## Computed formation energy, mean nearest-neighbour distance and density across crystals that contain nitrogen

None of the values below were measured. The formation energy, mean nearest-neighbour distance and density of these 9 crystals that contain nitrogen were calculated with PET-OMAD-S in UPET 0.3.1.

```
crystal,formation energy (eV/atom),mean nearest-neighbour distance (Å),density (g/cm³)
InAg2IN2 (I-4m2),0.522,2.329,7.8
CsRbHf2Cu2N4 (I-42m),-0.679,2.268,6.8
Li4Zn4P3N (P-43m),-0.441,2.251,3.9
ScGa2InN4 (R3m),-0.524,2.179,6.9
Sc5Ga2N7 (C2/m),-1.520,2.178,5.1
ScIn3N4 (P3m1),-0.452,2.131,6.1
TiNb4VN6 (Pmm2),-1.303,2.117,7.6
TiVN2 (R-3m),-1.570,2.064,6.0
Ti2N (rutile),-1.495,2.057,5.1
```

Where the mean nearest-neighbour distance is larger, the formation energy is mostly higher too. CsRbHf2Cu2N4 and ScIn3N4 go against this tendency. CsRbHf2Cu2N4 has the larger mean nearest-neighbour distance (2.268 Å against 2.131 Å), yet its formation energy is lower than that of ScIn3N4: -0.679 eV/atom compared with -0.452 eV/atom. Looking at mean nearest-neighbour distance alone, InAg2IN2 leads with 2.329 Å, and Ti2N trails with 2.057 Å. With a mean nearest-neighbour distance of 2.179 Å against 2.178 Å, ScGa2InN4 and Sc5Ga2N7 are close in that respect. Their formation energies are not, at -0.524 eV/atom and -1.520 eV/atom.